This table collects the Fermi velocities of 6 crystals of space group R3m. The values come from LDA+SOC calculations carried out in VASP. The crystal structures were relaxed beforehand with PBEsol. The mean atomic mass follows directly from each formula and is not a calculated quantity.

| crystal | mean Fermi velocity (×10⁵ m/s) | mean atomic mass (u) |
|---|---|---|
| HfSiGe2 | 2.06 | 88.0 |
| VGe2Sb | 2.44 | 79.5 |
| TaSiGe2 | 2.71 | 88.6 |
| HgSnBi2 | 4.69 | 184.3 |
| MgSnBi2 | 5.09 | 140.2 |
| ZnSnBi2 | 5.56 | 150.5 |

At the two ends of the range in Fermi velocity stand ZnSnBi2, with 5.56 ×10⁵ m/s, and HfSiGe2, with 2.06 ×10⁵ m/s. A higher Fermi velocity generally goes with a higher mean atomic mass. The trend does not hold for VGe2Sb against HfSiGe2. Although VGe2Sb has a higher Fermi velocity, 2.44 ×10⁵ m/s compared with 2.06 ×10⁵ m/s, its mean atomic mass of 79.5 u is lower than the 88.0 u of HfSiGe2. For the 3 entries that contain germanium, the mean Fermi velocity comes to 2.40 ×10⁵ m/s. For the rest it is 5.11 ×10⁵ m/s.